### Films that contain oxygen: electron affinity, ionisation energy and band gap

The electron affinity, ionisation energy and band gap of 11 films that contain oxygen are collected here. Each value is the result of a calculation with HISS in the unnamed plane-wave code. The structures come from an earlier relaxation with HSE06.

| crystal | crystal structure | film | electron affinity (eV) | ionisation energy (eV) | band gap (eV) |
|---|---|---|---|---|---|
| Ba2CuP2O8(001) | C2/m | 6.6 Å | 2.64 | 7.4 | 4.73 |
| GeO2(101) | P4_12_12 | 8.2 Å | 4.25 | 10.5 | 6.29 |
| K2Ge2Pb2O7(10-10) | P-3 | 10.0 Å | 1.86 | 5.9 | 4.02 |
| TiZnO3(10-11) | R-3 | 16.7 Å | 2.98 | 8.4 | 5.41 |
| Mg2V2O7(110) | C2/m | 15.1 Å | 4.13 | 9.2 | 5.11 |
| BeO(101) | P4_2/mnm | 11.6 Å | 1.07 | 9.1 | 8.03 |
| AlAgO2(10-10) | P6_3/mmc | 5.0 Å | 2.95 | 6.2 | 3.21 |
| MoO2(311) | fluorite | 8.9 Å | 3.26 | 6.1 | 2.81 |
| BaMoO4(001) | I4_1/a | 9.5 Å | 2.35 | 8.7 | 6.36 |
| CaO2(010) | C2/c | 3.5 Å | 1.52 | 6.9 | 5.41 |
| CaWO4(101) | I4_1/a | 9.5 Å | 1.08 | 7.9 | 6.83 |

The band gap is largest for BeO(101), at 8.03 eV, and smallest for MoO2(311), at 2.81 eV. Where the ionisation energy is higher, the band gap is mostly larger too. Not every crystal fits. Mg2V2O7(110) has the higher ionisation energy (9.2 eV, against 7.9 eV for CaWO4(101)) but the smaller band gap (5.11 eV, against 6.83 eV). GeO2(101) and BeO(101) also go against the tendency. GeO2(101) has the higher ionisation energy (10.5 eV against 9.1 eV), yet its band gap is smaller than that of BeO(101): 6.29 eV against 8.03 eV. The ionisation energy of Mg2V2O7(110) is 9.2 eV, close to the 9.1 eV of BeO(101). The band gap, however, is 5.11 eV for Mg2V2O7(110) and 8.03 eV for BeO(101).